For 10 crystals of space group Pmmn, the volume per atom and band gap were calculated in Quantum ESPRESSO with LDA, and the table collects the results.

```
crystal   volume per atom (Å³)  band gap (eV)
Ag2PdSn                   16.5           0.00
ZrTiSi4                   14.8           0.00
Ti3Cu2Ag                  14.1           0.00
Ti3AlCu2                  14.0           0.00
YScN2                     12.4           0.00
KNO3                      12.1           3.00
V2O5                      11.5           1.32
ZrGeO4                    10.2           1.31
ZrSiO4                     9.8           2.50
ScAlN2                     9.6           0.75
```

The mean band gap was 2.03 eV for the 4 crystals that contain oxygen, against 0.12 eV for the rest. Where the band gap was larger, the volume per atom was usually smaller. A counterexample was KNO3 compared with ScAlN2. Its band gap of 3.00 eV exceeded the 0.75 eV of ScAlN2, but its volume per atom of 12.1 Å³ was larger than the 9.6 Å³ of ScAlN2. Band gaps calculated with LDA are usually smaller than measured ones. Compared with measurements, LDA usually gives slightly smaller volumes and therefore slightly higher densities.